**Comparing defect formation energy and maximum shift of a host atom in point defects in crystals that contain copper**

Here we look at 9 point defects in crystals that contain copper. For each one, the table gives the defect formation energy and maximum shift of a host atom, calculated with r2SCAN using the unnamed code.

```
crystal     crystal structure                                                     defect  defect formation energy (eV)  max. shift of a host atom (Å)
GaInCu2O4                Pmma  O vacancy (next to 1 Cu, 2 Ga and 1 In), cell of 31 atoms                          4.02                           0.80
AlGaCu2Se4                I-4                               Al vacancy, cell of 39 atoms                          3.42                           0.12
Cu2GeSe3                   Cc                 Se vacancy (site 3 of 3), cell of 35 atoms                          1.72                           0.54
Al4CuPt3                   R3       Al vacancy (next to 2 Cu and 5 Pt), cell of 31 atoms                          1.60                           0.17
BaCuRuAs2               I-4m2                               Ru vacancy, cell of 24 atoms                          0.35                           0.09
ZnNiCu2                P4/mmm                        Zn-on-Ni antisite, cell of 32 atoms                          0.33                           0.06
Cu                        fcc                           O interstitial, cell of 28 atoms                          0.12                           0.16
Cu3Ge                P6_3/mmc                        Cu-on-Ge antisite, cell of 24 atoms                         −0.01                           0.05
Al4CoCu2Ir               Cmm2                        Ir-on-Cu antisite, cell of 32 atoms                         −0.45                           0.09
```

The maximum shift of a host atom spans a range from 0.05 Å for the Cu-on-Ge antisite in Cu3Ge up to 0.80 Å for the O vacancy in GaInCu2O4. These are the smallest and largest values in the table. There is a tendency in the table: where the maximum shift of a host atom is larger, the defect formation energy is usually higher as well. It is a tendency, not a strict law, so some crystals may not follow it. The Al vacancy in Al4CuPt3 does not follow this pattern. Its maximum shift of a host atom of 0.17 Å is larger than the 0.12 Å of the Al vacancy in AlGaCu2Se4, yet its defect formation energy, 1.60 eV, is lower than that of the Al vacancy in AlGaCu2Se4 (3.42 eV). For these defects, which are all neutral, the energies are based on exchanging atoms with the pure elements.